### Films that contain sulfur: calculated maximum atomic spin moment, mean nearest-neighbour distance and band gap

The table below lists the maximum atomic spin moment, mean nearest-neighbour distance and band gap of 6 films that contain sulfur. All values were calculated with PBE in VASP.

| crystal | crystal structure | film | max. spin moment of an atom (μB) | mean nearest-neighbour distance (Å) | band gap (eV) |
|---|---|---|---|---|---|
| GdAgS2(11-20) | R3m | 4.4 Å | 6.765 | 2.495 | 0.967 |
| MnCdS2(11-20) | R3m | 6.1 Å | 4.283 | 2.395 | 0.326 |
| MgMnS2(010) | Cm | 5.5 Å | 4.335 | 2.393 | 0.306 |
| NdS(001) | rock salt | 5.8 Å | 3.323 | 2.855 | 0.000 |
| Ti3TeS2(10-10) | – | 8 Å, Te at the surface | 0.591 | 2.461 | 0.000 |
| Ti3SeS2(10-10) | – | 8 Å, Se at the surface | 0.574 | 2.427 | 0.000 |

Looking down the table, one sees that the maximum atomic spin moment mostly follows the band gap: crystals with a larger band gap usually have a larger maximum atomic spin moment. MnCdS2(11-20) is an exception to this trend: its band gap is larger than that of MgMnS2(010) (0.326 eV against 0.306 eV), yet its maximum atomic spin moment is smaller (4.283 μB against 4.335 μB).